Data brief: volume per atom and density of crystals that contain zirconium

Below are volume per atom and density of 14 crystals that contain zirconium. None of the values is measured. They were computed in UPET 0.3.1 with PET-OMat-S. The mean atomic mass is not a calculated result. It follows from the formula.

| crystal | structure | volume per atom (Å³) | density (g/cm³) | mean atomic mass (u) |
|---|---|---|---|---|
| ZrHf5Ni3Pt3Ge6 | Pmm2 | 18.2 | 11.032 | 121 |
| ZrAg5 | F-43m | 18.8 | 9.265 | 105 |
| ZrHf2Ti2N5 | Cm | 11.0 | 9.229 | 61 |
| ZrTaSi2 | Pmmm | 16.9 | 8.050 | 82 |
| ZrHfSe4 | R-3m | 22.3 | 7.274 | 98 |
| CaZrNi6B | P4mm | 12.9 | 7.087 | 55 |
| ZrAgSi2 | P4/nmm | 17.1 | 6.196 | 64 |
| Zr5Al2C3 | R-3m | 16.6 | 5.474 | 55 |
| BaCaZr2O6 | Imm2 | 14.3 | 5.301 | 46 |
| ZrTi3Si3Ge | Pm | 16.0 | 5.077 | 49 |
| MgZrO3 | R3c | 11.8 | 4.605 | 33 |
| BaZrS3 | P6_3/mmc | 26.0 | 4.150 | 65 |
| Mg4ZrSi2SnN8 | P1 | 12.6 | 3.928 | 30 |
| LiZrS2 | R3m | 18.2 | 3.703 | 41 |

The trend is positive. A higher mean atomic mass usually comes with a larger volume per atom. Not every pair fits. For ZrHf2Ti2N5, the mean atomic mass is 61 u, higher than the 41 u of LiZrS2. Its volume per atom of 11.0 Å³ is smaller than the 18.2 Å³ of LiZrS2. The tendency also breaks for ZrHf5Ni3Pt3Ge6 and BaZrS3. ZrHf5Ni3Pt3Ge6 leads in mean atomic mass with 121 u to 65 u. Its volume per atom of 18.2 Å³ is nonetheless smaller than the 26.0 Å³ found for BaZrS3. No crystal here exceeds BaZrS3 in volume per atom, at 26.0 Å³. None falls below ZrHf2Ti2N5, at 11.0 Å³. These are calculated crystals. Some have not been made and exist only on paper. The calculations do not show which can be.